The following table contains effective electron mass and minimum direct gap for 9 crystals that contain silver. The values were calculated with VASP at the MGGAC level. The crystal structures were relaxed beforehand with HSE06.

| crystal | structure | electron mass (mₑ) | minimum direct gap (eV) |
|---|---|---|---|
| LiAl2AgS4 | I-4 | 0.48 | 3.95 |
| LiAl2AgTe4 | I-4 | 0.44 | 2.97 |
| LaGa2Ag3O6 | C2/m | 0.43 | 1.47 |
| LiAl2AgSe4 | I-4 | 0.26 | 3.50 |
| MgAg2GeSe2S2 | Fmm2 | 0.23 | 1.41 |
| CdAg2SiSe2S2 | C2 | 0.22 | 1.75 |
| ZnAg2GeSe2S2 | Fmm2 | 0.18 | 1.04 |
| CdAg2GeSe2S2 | Fmm2 | 0.17 | 1.11 |
| Ag2HgGeSe2S2 | Fmm2 | 0.13 | 0.80 |

Crystals with a larger minimum direct gap tend to have a larger effective electron mass as well. This tendency is not followed by LiAl2AgSe4 and LiAl2AgTe4. Although LiAl2AgSe4 has the larger minimum direct gap (3.50 eV against 2.97 eV), its effective electron mass is smaller (0.26 mₑ against 0.44 mₑ). The effective electron mass does not follow a single direction down the group in the series LiAl2AgS4 0.48 mₑ, LiAl2AgSe4 0.26 mₑ, LiAl2AgTe4 0.44 mₑ, where all other elements are kept the same.